For 7 point defects in crystals that contain gallium, the maximum shift of a host atom and maximum gap near the Fermi level were calculated with PBE+D3(BJ) using GPAW and are given below.

| crystal | crystal structure | defect | max. shift of a host atom (Å) | max. gap near the Fermi level (eV) |
|---|---|---|---|---|
| Ga3As2P | P3m1 | Ga interstitial, cell of 25 atoms | 2.366 | 0.30 |
| Ga8Se5S3 | Cm | Se vacancy (site 1 of 5), cell of 31 atoms | 0.451 | 0.35 |
| Ga4TeSe2S | P3m1 | S interstitial, cell of 33 atoms | 1.362 | 0.41 |
| GaS | P6_3/mmc | S vacancy, +0.8% biaxial strain in the (0001) plane, cell of 31 atoms | 0.179 | 0.54 |
| GaIn3Se4 | P3m1 | Ga interstitial, cell of 33 atoms | 0.199 | 0.55 |
| Ga3InSe2S2 | P3m1 | Se vacancy (next to 3 In), cell of 31 atoms | 0.273 | 0.67 |
| Ga4SeS3 | P3m1 | S-on-Se antisite, cell of 32 atoms | 0.027 | 1.35 |

A larger maximum shift of a host atom mostly goes with a smaller maximum gap near the Fermi level. Compared with the S vacancy in GaS, the Se vacancy in Ga3InSe2S2 has a larger maximum shift of a host atom, 0.273 Å against 0.179 Å, and nevertheless a larger maximum gap near the Fermi level, 0.67 eV against 0.54 eV.